**Computed shear modulus and mean nearest-neighbour distance for crystals that contain sulfur**

We report the calculated shear modulus and mean nearest-neighbour distance of 7 crystals that contain sulfur. All values come from PET-MAD-S 1.6+D3(BJ) runs in UPET.

<table>
<tr><th>crystal</th><th>structure</th><th>shear modulus (GPa)</th><th>mean nearest-neighbour distance (Å)</th></tr>
<tr><td>CaS</td><td>rock salt</td><td>43</td><td>2.8354</td></tr>
<tr><td>KLuS2</td><td>R-3m</td><td>34</td><td>2.8019</td></tr>
<tr><td>Zn6Te5S</td><td>Cm</td><td>26</td><td>2.5273</td></tr>
<tr><td>Hf3TiS8</td><td>P2/m</td><td>25</td><td>2.4810</td></tr>
<tr><td>Bi2Sb2TeSe3S2</td><td>Cm</td><td>18</td><td>2.7998</td></tr>
<tr><td>Mg2Cd2TeSeS2</td><td>Pm</td><td>16</td><td>2.5272</td></tr>
<tr><td>Al4Te2SeS</td><td>P3</td><td>15</td><td>2.4983</td></tr>
</table>

A higher shear modulus mostly goes with a larger mean nearest-neighbour distance. Hf3TiS8 departs from this trend: its shear modulus of 25 GPa exceeds the 16 GPa of Mg2Cd2TeSeS2, yet its mean nearest-neighbour distance of 2.4810 Å is smaller than the 2.5272 Å of Mg2Cd2TeSeS2. With 43 GPa, CaS shows the highest shear modulus. Al4Te2SeS shows the lowest, with 15 GPa. These results say nothing about the synthesis of the crystals, and several of them exist only as computed structures.